### Crystals of space group I4mm: Poisson's ratio, Debye temperature, volume per atom and heat capacity at 300 K

We report here the Poisson's ratio, Debye temperature, volume per atom and heat capacity at 300 K of 9 crystals of space group I4mm. Each value comes from a PBEsol calculation run in VASP.

```
crystal     Poisson's ratio  elastic Debye temperature (K)  volume per atom (Å³)  isobaric heat capacity at 300 K (J/(K·mol of atoms))
SnPb2Se2S              0.27                          221.9                  26.8                                                 25.39
KNa3Mg4Sb4             0.27                          226.6                  28.2                                                 24.57
K4Li4Te3S              0.24                          227.7                  27.3                                                 24.19
K4Li4Se3S              0.24                          289.0                  23.1                                                 23.77
TiAlCu                 0.28                          485.5                  14.1                                                 23.53
CaIrSi3                0.33                          356.6                  17.1                                                 22.82
MoSiGe                 0.17                          631.1                  14.1                                                 22.64
Sr4H4Br3Cl             0.25                          279.7                  20.4                                                 19.24
TiTaNbC3               0.21                          727.6                  10.7                                                 18.30
```

There is a general tendency for the volume per atom to be larger in crystals whose heat capacity at 300 K is higher. Not every pair follows the rule. For TiAlCu the heat capacity at 300 K is 23.53 J/(K·mol of atoms) and for Sr4H4Br3Cl it is 19.24 J/(K·mol of atoms), yet the volume per atom of TiAlCu (14.1 Å³) is smaller than that of Sr4H4Br3Cl (20.4 Å³). The 3 crystals that contain sulfur have a mean heat capacity at 300 K of 24.45 J/(K·mol of atoms), the others one of 21.85 J/(K·mol of atoms).